For 8 crystals that contain sulfur, we calculated the minimum optical phonon frequency, maximum zone-centre phonon frequency without LO shift and density of states near the Fermi level with optB88-vdW, using CP2K 2026.2, and the results are collected in the table below. Unlike the other columns, the mean atomic mass comes from the formula rather than from the calculations.

| crystal | min. optical phonon at Γ (cm⁻¹) | max. phonon at Γ, no LO shift (cm⁻¹) | mean atomic mass (u) | DOS within 0.2 eV of the Fermi level (states/eV per atom) |
|---|---|---|---|---|
| ZnCu2PbS4 (I-42m) | 62.9 | 303 | 66.0 | 0.375 |
| CdSnS2 (P4/mmm) | 38.7 | 172 | 73.8 | 0.177 |
| NbWSeS3 (P3m1) | 23.7 | 408 | 75.3 | 0.468 |
| TaS2 (P6_3/mmc) | 23.6 | 400 | 81.7 | 0.770 |
| CdPbS2 (P4/mmm) | 16.3 | 169 | 95.9 | 0.142 |
| TiWTe2S2 (P-6m2) | -38.4 | 387 | 91.8 | 0.611 |
| TaSnS4 (P-6m2) | -57.3 | 381 | 71.3 | 0.494 |
| ZnGeS2 (P4mm) | -75.5 | 299 | 50.5 | 0.144 |

Among these crystals, TaS2 has the highest density of states near the Fermi level at 0.770 states/eV per atom, while CdPbS2 has the lowest at 0.142 states/eV per atom. Crystals with a higher density of states near the Fermi level tend to have a higher maximum zone-centre phonon frequency without LO shift as well. An exception is TiWTe2S2: its density of states near the Fermi level is higher than that of NbWSeS3 (0.611 states/eV per atom against 0.468 states/eV per atom), yet its maximum zone-centre phonon frequency without LO shift is lower (387 cm⁻¹ against 408 cm⁻¹). With an almost equal density of states near the Fermi level, 0.142 states/eV per atom for CdPbS2 and 0.144 states/eV per atom for ZnGeS2, the two crystals still differ clearly in their maximum zone-centre phonon frequency without LO shift: 169 cm⁻¹ against 299 cm⁻¹. The phonon frequencies are tabulated with imaginary modes given as negative numbers, so any negative value signals that the structure is unstable as it stands.